### Computed density, elastic constant C44 and elastic constant C12 for a set of crystals that contain titanium

The table lists the density, elastic constant C44 and elastic constant C12 of 10 crystals that contain titanium, which I calculated with LDA in GPAW.

\begin{tabular}{lrrrr}
\hline
crystal & structure & density (g/cm³) & C44 (GPa) & C12 (GPa) \\
\hline
TiGaAu2 & Heusler & 13.3 & 64 & 169.2 \\
HfTiN2 & P-6m2 & 10.4 & 119 & 168.7 \\
TiNi2Sn & Heusler & 8.9 & 83 & 180.8 \\
TiRhSb & half-Heusler & 8.3 & 67 & 130.1 \\
TiGaCu2 & Heusler & 8.0 & 107 & 155.2 \\
TiAlCu2 & Heusler & 6.5 & 114 & 141.2 \\
BaTiO3 & R3m & 6.3 & 55 & 93.8 \\
NaTi2BiO6 & P4mm & 6.0 & 18 & 81.1 \\
TiN & rock salt & 5.6 & 176 & 135.8 \\
TiSiC2 & P-4m2 & 3.6 & 48 & 72.8 \\
\hline
\end{tabular}

At the top of the range in density is TiGaAu2 with 13.3 g/cm³, at the bottom TiSiC2 with 3.6 g/cm³. Most crystals with a higher density also have a higher elastic constant C12. An exception to this tendency: TiRhSb has a density of 8.3 g/cm³, above the 6.5 g/cm³ of TiAlCu2, but its elastic constant C12 (130.1 GPa) is lower than that of TiAlCu2 (141.2 GPa). I find a further exception in TiN and BaTiO3. For TiN I get a density of 5.6 g/cm³ and an elastic constant C12 of 135.8 GPa, whereas BaTiO3, with the higher density of 6.3 g/cm³, has an elastic constant C12 of 93.8 GPa, which is lower.